# Crystals of space group P6_3mc: band gaps

For 13 crystals of space group P6_3mc, we calculated band gaps with HSE06, using VASP. The results are given in the following table. The crystal structures used here had been relaxed beforehand with r2SCAN. The mean atomic mass listed in the table is not a calculated result. It follows directly from the chemical formula.

```
crystal     mean atomic mass (u)  band gap (eV)
ZnHg3S4                    99.42           1.06
ZnHgSe2                   105.98           0.74
TiSi2C3                    23.34           1.88
CaAlAsO                    39.50           2.90
SrSnO3                     50.87           4.05
CaAlBiO                    73.01           1.43
CaAlSbO                    51.20           2.00
Ga4SbAs3                   78.18           0.91
CaAlPO                     28.51           3.19
SiGe3                      61.49           0.81
Sr2AlInSn2                 92.41           0.00
ZnSe                       72.18           2.46
CuTeCN                     54.29           2.42
```

The mean atomic mass and the band gap tend to move in opposite directions: a higher mean atomic mass usually comes with a smaller band gap. Against this trend, SrSnO3 has a higher mean atomic mass than TiSi2C3 (50.87 u versus 23.34 u), and still the band gap of SrSnO3 is larger: 4.05 eV against 1.88 eV. Although SrSnO3 and CaAlSbO are very close in mean atomic mass, at 50.87 u and 51.20 u, their values of the band gap, 4.05 eV and 2.00 eV, are clearly apart. Of all entries, Sr2AlInSn2 shows the smallest band gap, 0.00 eV, and SrSnO3 the largest, 4.05 eV. For CaAlPO 3.19 eV, CaAlAsO 2.90 eV, CaAlSbO 2.00 eV, CaAlBiO 1.43 eV, where a single element is exchanged for heavier members of its group, each step lowers the band gap.